## Calculated bulk modulus, mean nearest-neighbour distance and maximum zone-centre phonon frequency without LO shift of crystals of space group P-4m2

For 9 crystals of space group P-4m2 I calculated the bulk modulus, mean nearest-neighbour distance and maximum zone-centre phonon frequency without LO shift with PBEsol, running the calculations in VASP. The table lists the results.

<table>
<tr><th>crystal</th><th>bulk modulus (GPa)</th><th>mean nearest-neighbour distance (Å)</th><th>max. phonon at Γ, no LO shift (cm⁻¹)</th></tr>
<tr><td>ZrTiCo2As2</td><td>173</td><td>2.440</td><td>297.7</td></tr>
<tr><td>ZrTiCo2Sb2</td><td>152</td><td>2.558</td><td>266.6</td></tr>
<tr><td>Si3C</td><td>128</td><td>2.052</td><td>625.8</td></tr>
<tr><td>InBP2</td><td>101</td><td>2.166</td><td>637.0</td></tr>
<tr><td>Al2Ga3InP6</td><td>82</td><td>2.379</td><td>456.7</td></tr>
<tr><td>AlGa2InP4</td><td>80</td><td>2.387</td><td>437.4</td></tr>
<tr><td>AlGa3Sb2As2</td><td>59</td><td>2.542</td><td>349.8</td></tr>
<tr><td>TlNiSb2</td><td>47</td><td>2.555</td><td>280.8</td></tr>
<tr><td>Mg4Te3Se</td><td>39</td><td>2.714</td><td>290.9</td></tr>
</table>

In this table InBP2 reaches the highest maximum zone-centre phonon frequency without LO shift, 637.0 cm⁻¹, while ZrTiCo2Sb2 has the lowest maximum zone-centre phonon frequency without LO shift, 266.6 cm⁻¹. I see a tendency for crystals with a larger mean nearest-neighbour distance to have a lower maximum zone-centre phonon frequency without LO shift, with some exceptions.

This does not hold for InBP2 and Si3C: InBP2 has the larger mean nearest-neighbour distance of the two, 2.166 Å against 2.052 Å, and still the higher maximum zone-centre phonon frequency without LO shift, 637.0 cm⁻¹ against 625.8 cm⁻¹. For the 3 crystals that contain antimony, the maximum zone-centre phonon frequency without LO shift averages 299.1 cm⁻¹, against 457.6 cm⁻¹ for the remaining ones.